Here we look at 10 films with (11-20) faces that contain tin. For each one, PBE calculations in VASP gave the ionisation energy, surface energy relative to the bulk and H2 and electron affinity shown in the table.

```
crystal          crystal structure             film  ionisation energy (eV)  surface energy against bulk and H2 (J/m²)  electron affinity (eV)
Si2GeSn(11-20)                P3m1  4.1 Å, H-capped                    5.46                                      0.192                     2.8
Si2Sn(11-20)                  P3m1  4.1 Å, H-capped                    5.07                                      0.155                     3.1
SiGeSn2(11-20)                P3m1  6.4 Å, H-capped                    5.00                                      0.155                     3.5
Si4GeSn(11-20)                P3m1  6.1 Å, H-capped                    4.83                                      0.127                     3.4
Si3Ge2Sn(11-20)               P3m1  6.1 Å, H-capped                    4.77                                      0.142                     3.3
Si2Ge3Sn(11-20)               P3m1  6.2 Å, H-capped                    4.72                                      0.192                     3.4
Ge3Sn(11-20)                  P3m1  8.4 Å, H-capped                    4.68                                      0.314                     3.7
SiGe2Sn(11-20)                 R3m  8.3 Å, H-capped                    4.58                                      0.218                     3.6
SiGe3Sn2(11-20)               P3m1  8.5 Å, H-capped                    4.55                                      0.266                     3.8
GeSn(11-20)                   R-3m  8.8 Å, H-capped                    4.52                                      0.276                     4.3
```

Where the surface energy relative to the bulk and H2 is higher, the electron affinity is usually larger too. An exception is Si2GeSn(11-20): its surface energy relative to the bulk and H2 is higher than that of Si4GeSn(11-20) (0.192 J/m² against 0.127 J/m²), yet its electron affinity is smaller (2.8 eV against 3.4 eV). The highest surface energy relative to the bulk and H2 in the table belongs to Ge3Sn(11-20) (0.314 J/m²), the lowest to Si4GeSn(11-20) (0.127 J/m²).